This table gives the volume per atom and density of 15 crystals of space group Pmmm, as obtained from AM05 calculations carried out in VASP.

```
crystal         volume per atom (Å³)  density (g/cm³)
Ti2TaVSi4                     14.008            6.519
Hf4SiGeSn2O16                 11.411            7.931
TaGaNi3Cu3                    12.014           10.666
Si3SnO8                        9.002            5.087
Ti2NbRu4Mo                    14.447            9.898
InCuAgRu                      15.231           10.556
InNiCuAg                      14.487            9.884
Si3GeO8                        8.308            4.745
Sc3AlN4                       10.542            4.290
InCuAgPt                      15.686           12.738
TiPtSi2                       13.814            8.989
Zr2Pb2N3F3                    14.799            7.808
Hf4TiSiGeSnO16                11.194            7.648
Ta3Mo5                        16.034           13.238
InCuAgRh                      15.220           10.614
```

Looking down the table, one sees that the density mostly follows the volume per atom: crystals with a larger volume per atom usually have a higher density. A comparison of Zr2Pb2N3F3 with TaGaNi3Cu3 runs against this tendency: Zr2Pb2N3F3 has a larger volume per atom (14.799 Å³ against 12.014 Å³), and yet its density, 7.808 g/cm³, is lower than the 10.666 g/cm³ of TaGaNi3Cu3. To obtain the density in g/cm³, divide the mean atomic mass in u by the volume per atom in Å³ and multiply by 1.6605. The 4 crystals that contain oxygen have a mean volume per atom of 9.979 Å³, compared with 14.207 Å³ for the remaining crystals. The volume per atom ranges from 8.308 Å³ for Si3GeO8 to 16.034 Å³ for Ta3Mo5.